Calculations with r2SCAN in GPAW provided the mean nearest-neighbour distance and density of 14 crystals of space group P3m1, which are summarized in the table below. Unlike the other columns, the mean atomic mass is taken from the formula and not from the calculations.

```
crystal    mean nearest-neighbour distance (Å)  mean atomic mass (u)  density (g/cm³)
Si4GeC                                    2.18                  32.8            3.149
Si5Ge2C3                                  2.00                  32.2            3.793
SiGe2                                     2.42                  57.8            4.378
Si3GeSnC3                                 2.00                  39.0            4.576
Ga2AsN                                    2.13                  57.1            5.635
Cd4HgSe5                                  2.66                 104.5            5.990
BaGa4Sn                                   2.89                  89.2            6.084
BaGaSn4                                   3.07                 113.6            6.487
HgPbSeS                                   2.70                 129.7            6.688
Pb2SeS                                    2.89                 131.4            7.494
Hf2WSiC4                                  2.00                  77.1            9.323
HfTaMoC3                                  2.23                  81.9           12.066
Ta2Cu3Ag                                  2.69                 110.1           12.090
InAu3Pd                                   2.71                 162.4           13.512
```

The mean nearest-neighbour distance is almost equal for Ta2Cu3Ag (2.69 Å) and InAu3Pd (2.71 Å), whereas the mean atomic mass is 110.1 u for the former and 162.4 u for the latter. When the crystals are compared pairwise, the one with the larger mean nearest-neighbour distance mostly has the higher mean atomic mass too. Against this trend, Si4GeC has a larger mean nearest-neighbour distance than Hf2WSiC4 (2.18 Å versus 2.00 Å), and still the mean atomic mass of Si4GeC is lower: 32.8 u against 77.1 u.